## Calculated density, volume per atom and effective electron mass for crystals of space group P6_3/mmc

The following table gives calculated values of density, volume per atom and effective electron mass for 7 crystals of space group P6_3/mmc. All calculations used PBEsol and were run in SIESTA.

| crystal | density (g/cm³) | volume per atom (Å³) | electron mass (mₑ) |
|---|---|---|---|
| ZnWN2 | 11.7 | 9.8 | 0.4 |
| LuGaO3 | 8.1 | 12.0 | 0.3 |
| GaAgO2 | 7.2 | 12.1 | 0.3 |
| ScAgO2 | 5.6 | 13.6 | 0.6 |
| GaBiO3 | 7.9 | 13.8 | 0.3 |
| BaLiPdH3 | 4.9 | 14.2 | 0.4 |
| SiO2 | 1.9 | 17.4 | 2.1 |

As a rule, though not without exception, a crystal with a larger volume per atom has a lower density. The trend does not hold for every pair. GaBiO3 has the larger volume per atom (13.8 Å³ against 12.1 Å³), yet its density is higher than that of GaAgO2 (7.9 g/cm³ against 7.2 g/cm³). The larger volume per atom of GaBiO3 would lower its density, but its mean atomic mass of 65 u, compared with 52 u for GaAgO2, raises it by more. Hence GaBiO3 is the denser of the two. The density is highest for ZnWN2 and lowest for SiO2, at 11.7 g/cm³ and 1.9 g/cm³ respectively.